We calculated the volume per atom and density for 18 crystals that contain tellurium using CHGNet 0.3.0 in the chgnet package, and the results are gathered in the table. Unlike the other columns, the mean atomic mass comes from the formula alone and needs no calculation.

| crystal | volume per atom (Å³) | mean atomic mass (u) | density (g/cm³) |
|---|---|---|---|
| CeTe (rock salt) | 32.149 | 134 | 6.91 |
| Zn3CdTe4 (P3m1) | 31.039 | 102 | 5.48 |
| ZnCu2SnTe3S (P1) | 27.101 | 91 | 5.56 |
| FeTe (rock salt) | 18.867 | 92 | 8.07 |
| Sc2GeTe4 (I-4m2) | 29.136 | 96 | 5.48 |
| AgInTe2 (I-42d) | 35.264 | 119 | 5.63 |
| Sc2AsTe (R-3m) | 23.205 | 73 | 5.23 |
| Mg2ZnCd4HgTe8 (Imm2) | 34.974 | 112 | 5.30 |
| HfSnTe4 (I-4) | 41.651 | 135 | 5.37 |
| CrTe (NiAs type) | 23.204 | 90 | 6.43 |
| Pb2TeS (P4/nmm) | 31.958 | 144 | 7.46 |
| Li2Te (antifluorite) | 22.926 | 47 | 3.42 |
| ReTe2 (Pa-3) | 23.620 | 147 | 10.34 |
| Sn5Te3SeS (I4mm) | 30.944 | 109 | 5.84 |
| ZnTe (wurtzite) | 29.636 | 96 | 5.41 |
| ZrTe (NiAs type) | 24.192 | 109 | 7.51 |
| CdTe (wurtzite) | 36.561 | 120 | 5.45 |
| Pb2TeSe (P4/mmm) | 32.836 | 155 | 7.85 |

Of all entries, HfSnTe4 has the largest volume per atom (41.651 Å³) and FeTe has the smallest volume per atom (18.867 Å³). Crystals with a larger volume per atom tend to have a higher mean atomic mass as well, though the trend has exceptions.

A case that breaks the pattern is Zn3CdTe4. Its volume per atom of 31.039 Å³ is larger than the 23.620 Å³ of ReTe2, and yet its mean atomic mass, at 102 u, is lower than the 147 u of ReTe2. Likewise, AgInTe2 has a larger volume per atom than Pb2TeS (35.264 Å³ and 31.958 Å³), while its mean atomic mass of 119 u is lower than the 144 u found for Pb2TeS. With a volume per atom of 23.204 Å³, CrTe is close to ReTe2 at 23.620 Å³. Their mean atomic masses are not close, though, at 90 u and 147 u. Not every crystal here has been made, and these calculations cannot tell which ones can be. Some exist only on paper.